Calculated electron affinity, band gap, energy above the bulk and ionisation energy for sheets that contain chlorine

For each of 6 sheets that contain chlorine, the table gives the electron affinity, band gap, energy above the bulk and ionisation energy as calculated with vdW-DF-cx in SIESTA.

```
crystal          form  electron affinity (eV)  band gap (eV)  energy above the bulk (J/m²)  ionisation energy (eV)
ZrNCl    single layer                   4.879            1.8                         0.265                     6.7
CrCl3    single layer                   4.708            1.8                         0.330                     6.5
CdCl2    single layer                   3.723            4.2                         0.293                     7.9
ZnCl2        2 layers                   3.538            4.2                         0.263                     7.7
YCl3         2 layers                   3.513            4.7                         0.208                     8.2
AlCl3        2 layers                   2.567            5.2                         0.274                     7.7
```

- The band gap and the ionisation energy tend to move together in this set: crystals with a larger band gap usually have a higher ionisation energy.
- The tendency does not hold for AlCl3 and CdCl2. With 5.2 eV against 4.2 eV, AlCl3 has the larger band gap, but its ionisation energy, 7.7 eV, is lower than that of CdCl2, 7.9 eV.
- At the top of the ionisation energy range is YCl3 with 8.2 eV, and at the bottom is CrCl3 with 6.5 eV.